Results for films that contain cadmium: mean nearest-neighbour distance and surface energy

Calculations with SevenNet-0 in SevenNet 0.13.0 give the mean nearest-neighbour distance and surface energy of 10 films that contain cadmium, collected in the table.

| crystal | crystal structure | film | mean nearest-neighbour distance (Å) | surface energy (J/m²) |
|---|---|---|---|---|
| Cd5TeSe2S2(100) | I-4m2 | 6.5 Å | 2.589 | 0.277 |
| Mg2Cd3Te5(11-20) | R3m | 6.9 Å | 2.786 | 0.243 |
| SrCd(110) | CsCl type | 16.9 Å | 3.442 | 0.256 |
| ZnCdTe2(11-20) | P3m1 | 4.4 Å | 2.652 | 0.115 |
| MgCdSeS(11-20) | P3m1 | 8.4 Å | 2.494 | 0.354 |
| HgCdTe2(110) | Pmc2_1 | 8.0 Å | 2.793 | 0.101 |
| MgCd3(111) | Cu3Au type | 5.1 Å | 3.129 | 0.405 |
| MgCd2Te3(11-20) | P3m1 | 7.0 Å | 2.790 | 0.233 |
| MgCd2C3N6(010) | C2/m | 10.3 Å | 1.492 | 0.372 |
| ZnCd4Te4Se(11-20) | R3m | 8.9 Å | 2.710 | 0.161 |

The data give no clear link between the mean nearest-neighbour distance and the surface energy.